A table of basal-plane Drude plasma energy and density of states near the Fermi level for crystals that contain copper

Below are the basal-plane Drude plasma energy and density of states near the Fermi level of 15 crystals that contain copper. They come from PBEsol calculations in VASP 6.6.1. The column for mean atomic mass is derived from the formula rather than calculated.

| crystal | basal-plane Drude plasma energy (eV) | DOS within 0.2 eV of the Fermi level (states/eV per atom) | mean atomic mass (u) |
|---|---|---|---|
| InCuAuBi (P3m1) | 7.39 | 0.3 | 146 |
| Ta2CuRu (I4/mmm) | 5.81 | 0.7 | 132 |
| InCu2Au2Sb (I4mm) | 7.50 | 0.3 | 126 |
| CuAuSn2 (P-3m1) | 8.25 | 0.3 | 124 |
| In2Cu2Au (P3m1) | 7.37 | 0.3 | 111 |
| Cu2AgIr (I-4m2) | 3.24 | 0.7 | 107 |
| CuPdSn2 (P-3m1) | 7.77 | 0.3 | 102 |
| SrCu2Sb2 (P-3m1) | 4.15 | 0.4 | 92 |
| Cu2AgRu (P4/mmm) | 4.75 | 0.6 | 84 |
| TiCu2Mo (P4mm) | 3.61 | 1.0 | 68 |
| AlCu2Se2 (I4/mmm) | 4.19 | 0.4 | 62 |
| CoCu2 (CdI2 type) | 6.67 | 0.8 | 62 |
| ScCu2 (I4/mmm) | 4.90 | 0.4 | 57 |
| Al3NiCuRu (P3m1) | 5.34 | 0.5 | 51 |
| Ti2AlCu (P4mm) | 3.78 | 0.8 | 47 |

For basal-plane Drude plasma energy, CuAuSn2 stands at the top with 8.25 eV. Cu2AgIr stands at the bottom with 3.24 eV. Basal-plane Drude plasma energy and density of states near the Fermi level mostly run in opposite directions. A higher basal-plane Drude plasma energy usually comes with a lower density of states near the Fermi level.

An exception is CoCu2. Its basal-plane Drude plasma energy of 6.67 eV is higher than the 4.15 eV of SrCu2Sb2. Its density of states near the Fermi level of 0.8 states/eV per atom is higher than the 0.4 states/eV per atom of SrCu2Sb2. For the 4 crystals that contain gold, the basal-plane Drude plasma energy averages 7.63 eV. The remaining crystals average 4.93 eV.